# Sheets that contain selenium: band gap and mean nearest-neighbour distance

Here we give calculated band gap and mean nearest-neighbour distance for 11 sheets that contain selenium. All values come from PBE+D3(BJ) runs in VASP 6.6.1.

| crystal | form | band gap (eV) | mean nearest-neighbour distance (Å) |
|---|---|---|---|
| TiTeSe | 5 layers | 0.0 | 2.6082 |
| Pt2TeSe3 | single layer | 0.0 | 2.5629 |
| ReMoSe4 | 2 layers | 0.0 | 2.5144 |
| YTaSe6 | 2 layers | 0.0 | 2.5989 |
| CoSe | 4 layers | 0.0 | 2.3036 |
| Pt3Te2Se4 | parallel, Se over Pt | 0.0 | 2.5790 |
| HfSnSe2S2 | single layer | 0.0 | 2.6106 |
| ScSbTeSe2 | 3 layers | 0.0 | 2.7985 |
| HfSe2 | parallel, Se over Hf | 0.4 | 2.6700 |
| Sb2Se3 | turned 180°, Se over Se | 0.4 | 2.8305 |
| MoSeS | turned 180°, Se over S | 1.0 | 2.4461 |

The largest mean nearest-neighbour distance in the table belongs to Sb2Se3 (2.8305 Å), the smallest to CoSe (2.3036 Å). For these crystals, knowing the mean nearest-neighbour distance says little about the band gap.